Band gap and density for a set of crystals that contain oxygen

Here we consider 11 crystals that contain oxygen and report their band gap and density, which were calculated at the LDA level with CP2K. The mean atomic mass listed in the table follows from the formula alone and was not computed.

| crystal | structure | band gap (eV) | density (g/cm³) | mean atomic mass (u) |
|---|---|---|---|---|
| MgZrB2O6 | R-3 | 4.3 | 4.00 | 23 |
| Zr3GeO8 | I-42m | 4.0 | 6.21 | 40 |
| CaAs2O6 | P-31m | 3.6 | 4.67 | 32 |
| AlGa3O6 | R3 | 3.4 | 5.97 | 33 |
| ZrO2 | fluorite | 3.3 | 6.45 | 41 |
| KScTi2O6 | Amm2 | 2.3 | 4.06 | 28 |
| LaSO | Cmce | 1.3 | 5.55 | 62 |
| GeSn3O8 | Cmmm | 1.1 | 6.98 | 46 |
| ZnO | rock salt | 1.0 | 7.14 | 41 |
| ZnCu3O4 | Pmmm | 0.0 | 7.32 | 40 |
| NiO | rock salt | 0.0 | 7.50 | 37 |

The mean band gap is 3.9 eV among the 3 crystals that contain zirconium and 1.6 eV among the remaining ones. Crystals with a larger band gap tend to have a lower density. Not every pair follows this pattern. Although Zr3GeO8 has a larger band gap than KScTi2O6, 4.0 eV versus 2.3 eV, its density of 6.21 g/cm³ is higher than that of KScTi2O6, which is 4.06 g/cm³.

With LDA, calculated volumes are usually a little too small, and the densities correspondingly a little too large.